The following table contains the formation energy and elastic constant C12 of 8 crystals of three elements. All values are calculated, using MACE-MPA-0+D3(BJ) in MACE.

```
crystal          structure  formation energy (eV/atom)  C12 (GPa)
BiSbI6                  R3                       -0.77        4.3
Hf3TiO8              P-43m                       -3.63      140.4
BiSbI6                P312                       -0.77        4.6
CdHg4S5              I-4m2                       -0.30       35.4
Sc3In2N5              R-3m                       -1.20      126.2
CaSn3S4              Pm-3m                       -0.98       30.4
GaBiO3    cubic perovskite                       -1.61      145.7
GaAlSb2              P-4m2                       -0.10       26.4
```

In most cases, a crystal with a higher formation energy has a lower elastic constant C12. The tendency does not hold for GaAlSb2 and BiSbI6 (R3). Although the formation energy of GaAlSb2 is higher (-0.10 eV/atom, compared with -0.77 eV/atom), its elastic constant C12 of 26.4 GPa is higher than the 4.3 GPa of BiSbI6 (R3).

The 3 crystals that contain antimony have a mean formation energy of -0.55 eV/atom, the remaining ones a mean of -1.54 eV/atom. GaAlSb2 shows the highest formation energy, -0.10 eV/atom, whereas Hf3TiO8 shows the lowest, -3.63 eV/atom.